## Work function, mean nearest-neighbour distance and density of states near the Fermi level of films with (010) faces

Listed here are 14 films with (010) faces together with their work function, mean nearest-neighbour distance and density of states near the Fermi level, which were obtained from PBE calculations in Quantum ESPRESSO.

\begin{tabular}{lrrrrr}
\hline
crystal & crystal structure & film & work function (eV) & mean nearest-neighbour distance (Å) & DOS within 0.2 eV of the Fermi level (states/eV per atom) \\
\hline
W5Mo(010) & Cmmm & 6.8 Å & 4.8 & 2.698 & 0.94 \\
CoTe2(010) & Pnnm & 12.6 Å & 4.8 & 2.528 & 0.51 \\
TiTa(010) & Cmmm & 13.9 Å & 4.5 & 2.759 & 1.78 \\
NbV(010) & Cmmm & 4.6 Å & 4.4 & 2.576 & 1.52 \\
NiPdSiGe(010) & Pmc2\_1 & 18.2 Å & 4.3 & 2.373 & 0.39 \\
HfMo(010) & Cmmm & 12.3 Å & 4.0 & 2.772 & 1.02 \\
HfSi(010) & Pnma & 5.7 Å & 3.8 & 2.542 & 0.38 \\
Hf4CN(010) & Cmmm & 3.8 Å & 3.7 & 2.221 & 0.97 \\
ZrNi(010) & – & 10 Å, Zr at the surface & 3.6 & 2.639 & 0.91 \\
V2C(010) & Pbcn & 11.5 Å & 3.6 & 1.982 & 0.83 \\
TiSi(010) & Cmmm & 6.3 Å & 3.6 & 2.633 & 0.76 \\
ZrTa2C3(010) & Pmmn & 9.1 Å & 3.4 & 2.179 & 0.22 \\
Ti2CrN3(010) & Immm & 6.3 Å & 3.3 & 2.047 & 0.37 \\
ZrTi5N6(010) & C2/m & 9.2 Å & 3.2 & 2.056 & 0.38 \\
\hline
\end{tabular}

There is a general tendency for the mean nearest-neighbour distance to be larger where the density of states near the Fermi level is higher. This does not hold for V2C(010) compared with HfSi(010). With a higher density of states near the Fermi level, 0.83 states/eV per atom versus 0.38 states/eV per atom, V2C(010) nonetheless has a smaller mean nearest-neighbour distance, 1.982 Å versus 2.542 Å. At the upper end of the range of density of states near the Fermi level lies TiTa(010) with 1.78 states/eV per atom, and at the lower end ZrTa2C3(010) with 0.22 states/eV per atom.